Crystals that contain lithium: band gaps

The values in the table are computed ones: the band gaps of 12 crystals that contain lithium, from HSE06@PBE runs in GPAW. We did not relax the structures with the same method. They had been relaxed with PBEsol before these calculations. We list the mean atomic mass as well, but it is fixed by the formula and not computed in these runs.

<table>
<tr><th>crystal</th><th>structure</th><th>mean atomic mass (u)</th><th>band gap (eV)</th></tr>
<tr><td>BaLi2MgP2O8</td><td>P-3m1</td><td>26</td><td>6.77</td></tr>
<tr><td>Li4Br3Cl</td><td>Pm-3m</td><td>38</td><td>6.60</td></tr>
<tr><td>Li2HfO3</td><td>C2/m</td><td>40</td><td>6.50</td></tr>
<tr><td>Li8SiO6</td><td>P6_3cm</td><td>12</td><td>6.36</td></tr>
<tr><td>LiLa2TaO6</td><td>P2_1/c</td><td>56</td><td>6.04</td></tr>
<tr><td>NaLi3I4</td><td>Pm-3m</td><td>69</td><td>5.10</td></tr>
<tr><td>LiHf2InO6</td><td>Pmm2</td><td>57</td><td>3.67</td></tr>
<tr><td>SrLi2SnS4</td><td>I-42m</td><td>44</td><td>3.56</td></tr>
<tr><td>Li4HN</td><td>I4_1/a</td><td>7</td><td>3.10</td></tr>
<tr><td>Na3LiS4</td><td>P-6m2</td><td>26</td><td>2.20</td></tr>
<tr><td>LiBeP</td><td>P4/nmm</td><td>16</td><td>1.85</td></tr>
<tr><td>Li2MgZnAs2</td><td>P-4m2</td><td>42</td><td>1.81</td></tr>
</table>

Knowing the mean atomic mass of a crystal in this table tells you little about its band gap. A similar mean atomic mass does not mean a similar band gap. LiLa2TaO6 and LiHf2InO6 have 56 u and 57 u for the mean atomic mass, but 6.04 eV and 3.67 eV for the band gap. For the 5 crystals that contain oxygen, the band gap averages 5.87 eV, compared with 3.46 eV for all the others. Sorted from the largest band gap to the smallest band gap, the list starts with BaLi2MgP2O8 at 6.77 eV and ends with Li2MgZnAs2 at 1.81 eV.

A word of caution: whether each of these crystals can be made is not something these calculations show. Some exist only on paper.